This table covers 14 crystals of two elements. For each, it gives the bulk modulus, shear modulus and electronic permittivity, calculated with PBE+D3(BJ) in Quantum ESPRESSO.

\begin{tabular}{lrrr}
\hline
crystal & bulk modulus (GPa) & shear modulus (GPa) & electronic relative permittivity \\
\hline
SnS2 (P6\_3mc) & 36 & 23.63 & 8.24 \\
MgI2 (CdI2 type) & 18 & 10.64 & 4.38 \\
SiS2 (Ibam) & 17 & 7.79 & 4.28 \\
SnO2 (CdI2 type) & 62 & 35.18 & 4.03 \\
CdCl2 (CdI2 type) & 21 & 9.83 & 3.53 \\
MgBr2 (CdI2 type) & 20 & 11.52 & 3.45 \\
BaCl2 (P-62m) & 36 & 15.24 & 3.29 \\
BaCl2 (Pnma) & 32 & 12.50 & 3.26 \\
MgO (rock salt) & 159 & 129.19 & 3.19 \\
MgO (P6\_3/mmc) & 131 & 62.01 & 3.00 \\
BaCl2 (fluorite) & 32 & 12.35 & 2.94 \\
MgCl2 (R-3m) & 22 & 12.54 & 2.88 \\
BaCl2 (CdI2 type) & 14 & 5.94 & 2.76 \\
MgCl2 (P-4m2) & 15 & 6.73 & 2.58 \\
\hline
\end{tabular}

SnS2 has the highest electronic permittivity, 8.24. MgCl2 (P-4m2) has the lowest electronic permittivity, 2.58. The shear modulus does not follow the electronic permittivity in any clear way here. On average, the electronic permittivity is 3.03 for the 7 crystals that contain chlorine. For the rest, it is 4.37.